Calculations with LDA (VWN), run in FLEUR, supplied the density of states near the Fermi level and Fermi velocity of the 21 crystals that contain copper collected in the table below. The geometry of each crystal came from an earlier relaxation with PBE, a method other than the one used for the values here. The mean atomic mass does not come from the calculations at all but simply from the composition in the formula.

\begin{tabular}{lrrrr}
\hline
crystal & structure & mean atomic mass (u) & DOS within 0.2 eV of the Fermi level (states/eV per atom) & mean Fermi velocity (×10⁵ m/s) \\
\hline
CuSnPF & P4/mmm & 58.1 & 0.16 & 11.62 \\
Cu2AgSn & Heusler & 88.4 & 0.23 & 11.53 \\
CuGePF & P4/mmm & 46.5 & 0.17 & 10.90 \\
AlCuAg & I4mm & 66.1 & 0.24 & 10.78 \\
Al2CuAg & Heusler & 56.3 & 0.41 & 9.54 \\
CuPbPF & P4/mmm & 80.2 & 0.23 & 9.49 \\
AlCuPt & Imm2 & 95.2 & 0.30 & 9.10 \\
Al2CuRh & Heusler & 55.1 & 0.36 & 8.43 \\
NiCu2Ag & F-43m & 73.4 & 0.47 & 5.74 \\
CuO & rock salt & 39.8 & 0.75 & 4.61 \\
Al2CoCu & P4/mmm & 44.1 & 0.53 & 4.30 \\
CoCu2 & CdI2 type & 62.0 & 0.86 & 3.62 \\
CuBiS2 & P4/mmm & 84.2 & 0.33 & 3.28 \\
TiCu2Ag & Heusler & 70.7 & 0.81 & 3.25 \\
Co2CuPd & P4mm & 72.0 & 0.93 & 3.17 \\
NiCuIrRu & Pmm2 & 103.9 & 1.00 & 3.04 \\
CoCu2Ag & Cmmm & 73.5 & 0.85 & 3.01 \\
CoCu3 & P4/mmm & 62.4 & 0.89 & 2.99 \\
YCuTeO & P3m1 & 74.0 & 0.20 & 2.95 \\
NiCuPt2 & P-6m2 & 128.1 & 1.40 & 2.65 \\
NiCuIr2 & P-6m2 & 126.7 & 1.69 & 2.12 \\
\hline
\end{tabular}

Of all the crystals listed, CuSnPF has the highest Fermi velocity, namely 11.62 ×10⁵ m/s, and NiCuIr2 the lowest, namely 2.12 ×10⁵ m/s. The density of states near the Fermi level and the Fermi velocity tend to pull in opposite directions: where the density of states near the Fermi level is higher, the Fermi velocity is usually lower. The comparison between CuO and YCuTeO breaks the pattern. The density of states near the Fermi level is 0.75 states/eV per atom for CuO and 0.20 states/eV per atom for YCuTeO, but the Fermi velocity of CuO, 4.61 ×10⁵ m/s, is higher than the 2.95 ×10⁵ m/s found for YCuTeO. The series CuGePF 10.90 ×10⁵ m/s, CuSnPF 11.62 ×10⁵ m/s, CuPbPF 9.49 ×10⁵ m/s shows no steady trend in the Fermi velocity as one element is swapped for its heavier group neighbours. Averaged over the 3 crystals that contain phosphorus, the Fermi velocity comes to 10.67 ×10⁵ m/s. The remaining crystals average 5.23 ×10⁵ m/s.